# Calculated shortest interatomic distance and volume per atom of crystals that contain cobalt

Listed below are 17 crystals that contain cobalt together with their shortest interatomic distance and volume per atom, as calculated in the unnamed plane-wave code at the PBEsol level.

```
crystal          structure  shortest distance (Å)  volume per atom (Å³)
ZnCo3C               Pm-3m                   1.84                 10.00
Co2N                  Pnnm                   1.85                  8.81
Co2C                  Pnnm                   1.88                  8.78
LaCoO3    cubic perovskite                   1.89                 10.79
CoPdO2                R-3m                   1.89                 10.10
In2Co3S2              R-3m                   2.13                 15.14
Co2P                 P-62m                   2.13                 10.34
BeCo             CsCl type                   2.22                  8.45
CoAs                  Pnma                   2.28                 12.85
CoCl3            ReO3 type                   2.28                 23.71
CoSi                 P2_13                   2.30                 10.55
YCo5                P6/mmm                   2.40                 13.16
Co3Mo             P6_3/mmc                   2.45                 11.08
GaCo             CsCl type                   2.46                 11.46
CoSn                P6/mmm                   2.57                 16.39
CoSn3                 Cmce                   2.67                 20.17
CoBi             CsCl type                   2.86                 18.08
```

The largest shortest interatomic distance in the table belongs to CoBi, at 2.86 Å, and the smallest to ZnCo3C, at 1.84 Å. As a general trend, a crystal with a larger shortest interatomic distance tends to have a larger volume per atom too. Compare CoSi with In2Co3S2. The shortest interatomic distance is 2.30 Å for CoSi and 2.13 Å for In2Co3S2, so CoSi has the larger shortest interatomic distance, but its volume per atom is smaller: 10.55 Å³ against 15.14 Å³. Compare CoCl3 and CoSi: their shortest interatomic distances are almost equal, at 2.28 Å and 2.30 Å, whereas their volumes per atom differ markedly, at 23.71 Å³ and 10.55 Å³.